## Distance to the site's neighbours and maximum gap near the Fermi level of cadmium-doped crystals that contain oxygen

Here we compare 12 cadmium-doped crystals that contain oxygen. For each one the table gives the distance to the site's neighbours and maximum gap near the Fermi level. The values come from r2SCAN calculations in the unnamed plane-wave code.

```
crystal    crystal structure                      defect  mean distance to neighbours (Å)  max. gap near the Fermi level (eV)
ScVO4                 I4_1/a  Cd-doped, cell of 24 atoms                            2.308                                1.52
ScGaCu2O4              P-3m1  Cd-doped, cell of 32 atoms                            2.244                                1.59
Pt2Bi2O7               Fd-3m  Cd-doped, cell of 44 atoms                            2.445                                1.02
BaAl2O4               P6_322  Cd-doped, cell of 42 atoms                            2.092                                3.83
CaSc2O4                 Cmcm  Cd-doped, cell of 42 atoms                            2.395                                3.40
Mg2ZnO3                P-3m1  Cd-doped, cell of 36 atoms                            2.216                                2.52
YGaO3                   Pnma  Cd-doped, cell of 40 atoms                            2.168                                3.97
PbTiO3                  P4mm  Cd-doped, cell of 40 atoms                            2.213                                2.32
YAlO3                   Pnma  Cd-doped, cell of 40 atoms                            2.141                                5.65
Mg2GeO4               spinel  Cd-doped, cell of 56 atoms                            2.225                                3.56
NbAlO4                  C2/m  Cd-doped, cell of 36 atoms                            2.161                                3.18
Sc2AlInO6                 R3  Cd-doped, cell of 40 atoms                            2.220                                3.81
```

As a rule, a larger maximum gap near the Fermi level comes with a smaller distance to the site's neighbours. The rule is a tendency, not a law. Cd-doped PbTiO3 has a maximum gap near the Fermi level of 2.32 eV and a distance to the site's neighbours of 2.213 Å. Cd-doped CaSc2O4 has a larger maximum gap near the Fermi level, 3.40 eV. Its distance to the site's neighbours, 2.395 Å, is nonetheless larger. This pair goes against the trend. Cd-doped YAlO3 has the largest maximum gap near the Fermi level in the table, at 5.65 eV. Cd-doped Pt2Bi2O7 has the smallest, at 1.02 eV.